This table collects calculated maximum atomic spin moment and gap between filled and empty levels for 6 point defects in crystals that contain silicon, obtained with PBEsol+D3(BJ) in GPAW 26.7.0. Structure relaxation had been done separately with r2SCAN.

| crystal | crystal structure | defect | max. spin moment of an atom (μB) | gap between filled and empty levels (eV) |
|---|---|---|---|---|
| Si3GeO8 | C2 | Si vacancy (site 1 of 2), cell of 23 atoms | 0.6 | 1.118 |
| SnSiO4 | Cmmm | 12.5% N | 0.3 | 0.690 |
| Mg2SiO4 | P-3m1 | F-doped, cell of 42 atoms | 0.3 | 0.641 |
| Si5GeN8 | Pm | N vacancy (site 2 of 8), cell of 27 atoms | 0.2 | 0.524 |
| SiO2 | I-42d | F-doped, cell of 24 atoms | 0.2 | 0.118 |
| SiC | zinc blende | Mg-doped, cell of 54 atoms | 0.1 | 0.000 |

The maximum atomic spin moment ranges from 0.1 μB for Mg-doped SiC to 0.6 μB for the Si vacancy in Si3GeO8. A larger maximum atomic spin moment mostly goes with a larger gap between filled and empty levels in this table.